Table of distance to the site's neighbours and change in volume per atom for point defects in crystals that contain titanium

The following table contains calculated values: the distance to the site's neighbours and change in volume per atom of 20 point defects in crystals that contain titanium, obtained with PET-MAD-S 1.6 in UPET 0.3.1.

```
crystal      crystal structure                                           defect  mean distance to neighbours (Å)  change in volume (%)
Ti5Si3                P6_3/mcm                                           10% Nb                             3.00                 0.194
Ti2Al3Ru3                P-4m2                       Pd-doped, cell of 32 atoms                             2.81                 0.436
Ti2Al5Ag                    P2                                            25% W                             2.81                -1.114
TiMo2                     Fmmm                                         8.33% Zr                             2.80                 0.873
TiSi2                     Fddd                       In-doped, cell of 36 atoms                             2.76                 2.396
HfTiSi2                 P2_1/m  12.5% Zr, +3% biaxial strain in the (100) plane                             2.76                 0.168
TiTaSi4                   P2/c                                         16.7% Zr                             2.74                 1.591
Ti4Si7Ge                    C2                                         4.76% Ga                             2.70                 0.788
Ti2SiGe                 P2_1/m                       Ta-doped, cell of 32 atoms                             2.65                -0.030
ZrHf2TiN4                 Cmmm                                          6.25% O                             2.31                 0.130
TiTa2NbC4                  R3m                       Hf-doped, cell of 32 atoms                             2.26                 1.227
Ti4CN3                    Pmmm                                          16.7% O                             2.22                 0.261
ZrTiN2                    C2/m                                         16.7% Hf                             2.22                -0.405
Ti3Nb2CN4                   Cm                                           25% Ta                             2.19                -0.165
HfTi2N3                   Immm                                          16.7% C                             2.17                 1.144
TiMoN2                   P-6m2                        C-doped, cell of 36 atoms                             2.16                 0.606
TiTa2AlC2                 P3m1                                           25% Nb                             2.15                 0.183
TiSnPb2O6                 P4mm                       In-doped, cell of 40 atoms                             2.15                 1.141
Ti12AlIn3N4              Im-3m                                            25% C                             2.09                 0.716
SrTiO3        cubic perovskite                       Ni-doped, cell of 40 atoms                             1.92                -1.226
```

Sorting the crystals by change in volume per atom gives no recognizable order in the distance to the site's neighbours.